### Computed minimum direct gaps for a set of crystals that contain silicon

Calculated values (PBE0, VASP 6.6.1) of the minimum direct gaps for 9 crystals that contain silicon follow. All calculations use structures relaxed earlier with r2SCAN. The formula alone determines the mean atomic mass given in the table.

| crystal | minimum direct gap (eV) | mean atomic mass (u) |
|---|---|---|
| SiGeO4 (P312) | 7.1 | 27.5 |
| Y4HfSi3O14 (R-3m) | 7.0 | 38.3 |
| TiSiO4 (P2) | 6.5 | 23.3 |
| Hf2TiSiO8 (Pm) | 4.3 | 46.7 |
| TiSi2GeO8 (P-1) | 4.3 | 25.4 |
| HfSiC2 (R3m) | 2.8 | 57.6 |
| SiSn (zinc blende) | 2.0 | 73.4 |
| CuSiBiS (R3m) | 1.8 | 83.2 |
| WMo2Si6 (C222) | 1.8 | 60.5 |

The 5 crystals that contain oxygen have a mean minimum direct gap of 5.8 eV, the others one of 2.1 eV. As a rule, a larger minimum direct gap goes with a lower mean atomic mass, though not in every case. SiGeO4 and TiSiO4 do not fit. The minimum direct gap is larger for SiGeO4 (7.1 eV against 6.5 eV), while the mean atomic mass of SiGeO4 is higher (27.5 u against 23.3 u).